Lattice parameter b and volume per atom of crystals of space group P-1

The following table contains calculated values of lattice parameter b and volume per atom for 7 crystals of space group P-1. The calculations were carried out in GPAW 26.7.0 with PBE.

```
crystal      b (Å)  volume per atom (Å³)
AgPbF6      5.7159                 17.87
ZnHgPt2F12  5.5724                 14.25
AgSnF6      5.5738                 16.41
AgSiF6      5.2321                 13.45
TiWMoSnS8   6.7582                 21.03
CoCuAs2P2   5.3354                 16.18
ZnCdPt2F12  5.5821                 14.05
```

Of all crystals in the table, TiWMoSnS8 has the largest volume per atom, 21.03 Å³, while AgSiF6 has the smallest volume per atom, 13.45 Å³. When the crystals are compared in pairs, the one with the larger lattice parameter b usually also has the larger volume per atom. Not all crystals follow the trend, as ZnCdPt2F12 and CoCuAs2P2 show. The lattice parameter b is larger for ZnCdPt2F12 (5.5821 Å versus 5.3354 Å), but the volume per atom of ZnCdPt2F12, 14.05 Å³, is smaller than that of CoCuAs2P2, 16.18 Å³.